Summary of volume per atom and formation energy for crystals of space group P2/c

Listed below are 10 crystals of space group P2/c together with their volume per atom and formation energy. These values were obtained from SevenNet-0 calculations in SevenNet. The mean atomic mass listed in the table is obtained from the formula and not from the calculations.

| crystal | volume per atom (Å³) | formation energy (eV/atom) | mean atomic mass (u) |
|---|---|---|---|
| Zr4CN | 17.24 | -0.92 | 65 |
| Hf4CN | 16.41 | -0.99 | 123 |
| ZrHfSi4 | 16.35 | -0.57 | 64 |
| ZrTiSi4 | 15.36 | -0.59 | 42 |
| HfTiO | 13.57 | -1.87 | 81 |
| Co4PdPt2Ir | 13.39 | 0.01 | 116 |
| Ti4CN | 13.01 | -1.04 | 36 |
| NbInO4 | 12.64 | -2.21 | 45 |
| ScNbO4 | 12.08 | -3.05 | 34 |
| TaAlO4 | 10.32 | -2.95 | 45 |

A tendency is apparent: where the volume per atom is larger, the formation energy is usually higher as well. One exception is Hf4CN, compared with Co4PdPt2Ir. Although the volume per atom of Hf4CN is larger (16.41 Å³ against 13.39 Å³), its formation energy (-0.99 eV/atom) is lower than that of Co4PdPt2Ir (0.01 eV/atom). The comparison of Zr4CN with ZrHfSi4 also runs counter to the tendency, since Zr4CN has a larger volume per atom than ZrHfSi4, 17.24 Å³ against 16.35 Å³, but its formation energy of -0.92 eV/atom is lower than the -0.57 eV/atom found for ZrHfSi4. HfTiO and Co4PdPt2Ir have almost equal volumes per atom, 13.57 Å³ and 13.39 Å³. Their formation energies, however, are clearly different: -1.87 eV/atom and 0.01 eV/atom.